**Electron affinity, ionisation energy and band gap for a set of films that contain selenium**

The electron affinity, ionisation energy and band gap given here for 7 films that contain selenium were calculated, with PBEsol+D3 as the method and GPAW as the code. The crystal structures were relaxed beforehand with PBEsol, a different method from the one used for these values.

```
crystal            crystal structure    film  electron affinity (eV)  ionisation energy (eV)  band gap (eV)
Bi2TeSe(11-20)                  R-3m   4.7 Å                    4.04                     4.2            0.2
In2SeS(100)                   Pmn2_1   4.0 Å                    4.08                     5.3            1.2
Cu4SeO(110)                    P-43m  13.2 Å                    4.55                     5.0            0.4
MgSe(110)                zinc blende  12.6 Å                    3.72                     6.4            2.6
MgCd3Se2S2(010)                   Cm   6.3 Å                    3.99                     5.9            1.9
Cd2HgTe2Se(11-20)               P3m1   9.0 Å                    4.20                     5.3            1.1
Bi2SeO2(101)                  I4/mmm  11.1 Å                    3.15                     4.4            1.3
```

As a rule, the band gap tends to be smaller where the electron affinity is larger. Compare Cd2HgTe2Se(11-20) and Bi2TeSe(11-20): Cd2HgTe2Se(11-20) has a larger electron affinity, 4.20 eV against 4.04 eV, and still its band gap of 1.1 eV is larger than the 0.2 eV of Bi2TeSe(11-20).

With 4.04 eV and 4.08 eV, Bi2TeSe(11-20) and In2SeS(100) are nearly equal in electron affinity, yet the band gap is 0.2 eV for Bi2TeSe(11-20) and 1.2 eV for In2SeS(100). The electron affinity ranges from 3.15 eV for Bi2SeO2(101) to 4.55 eV for Cu4SeO(110).